**Calculated band gap and ionisation energy of films with (010) faces**

The band gap and ionisation energy of 8 films with (010) faces follow, all computed in SIESTA 5.4.2 with PBEsol. A prior relaxation with LDA supplies the structures used here.

\begin{tabular}{lrrrr}
\hline
crystal & crystal structure & film & band gap (eV) & ionisation energy (eV) \\
\hline
YTaO4(010) & P2/c & 16.1 Å & 4.165 & 7.44 \\
Ge5Te4S(010) & Cm & 4.1 Å & 0.533 & 4.47 \\
MgZn2S3(010) & Cc & 5.7 Å & 2.898 & 5.68 \\
Si2GeN4(010) & P2\_1/m & 5.9 Å & 1.600 & 6.06 \\
AlGa4As5(010) & Cm & 8.0 Å & 1.016 & 5.03 \\
Pb2SeS(010) & C2/m & 4.2 Å & 1.624 & 4.67 \\
LaYSc2O6(010) & Cm & 3.4 Å & 3.083 & 4.94 \\
Sc2GeTe3Se(010) & Imm2 & 8.6 Å & 0.194 & 4.27 \\
\hline
\end{tabular}

- Across the table, band gaps and ionisation energies mostly rise together.
- Exceptions exist, among them LaYSc2O6(010) and Si2GeN4(010). The band gap of LaYSc2O6(010) is larger (3.083 eV versus 1.600 eV), while its ionisation energy is lower (4.94 eV versus 6.06 eV).
- The highest ionisation energy belongs to YTaO4(010) (7.44 eV), the lowest to Sc2GeTe3Se(010) (4.27 eV).